Crystals that contain gallium and their calculated band gap and shear modulus

The band gap and shear modulus given here for 11 crystals that contain gallium were obtained by calculation, with SG4 as the method and VASP 6.6.1 as the code. The mean atomic mass is taken from the chemical formula and does not depend on the calculations.

```
crystal	structure	band gap (eV)	mean atomic mass (u)	shear modulus (GPa)
GaHgSbSe	R3m	0.000	117.8	22.4
GaAgHg2Te4	I-42m	0.000	136.1	15.3
Ga3InSb4	P-43m	0.000	101.4	24.8
Ga3CuP2Te2	P-4m2	0.294	73.7	34.4
Ga3CuP2Se2	P-4m2	0.504	61.6	38.1
Ga3CuP2S2	P-4m2	0.754	49.8	42.2
Zn2GaAgTe4	I-42m	0.790	102.3	20.0
Ga2TeSeS	Cc	1.703	75.6	18.1
Mg2AlGa3O8	R-3m	3.485	29.5	81.8
MgAlGaO4	Imma	3.898	26.4	87.7
Mg2Al3GaO8	R-3m	4.411	23.4	93.0
```

The two properties tend to move in opposite directions: where the mean atomic mass is higher, the shear modulus is usually lower. One exception is GaHgSbSe compared with Ga2TeSeS. Although the mean atomic mass of GaHgSbSe is higher, at 117.8 u against 75.6 u, its shear modulus of 22.4 GPa is higher than the 18.1 GPa of Ga2TeSeS. The shear modulus drops steadily through the series Ga3CuP2S2 42.2 GPa, Ga3CuP2Se2 38.1 GPa, Ga3CuP2Te2 34.4 GPa, where one element is replaced by the next one down its group.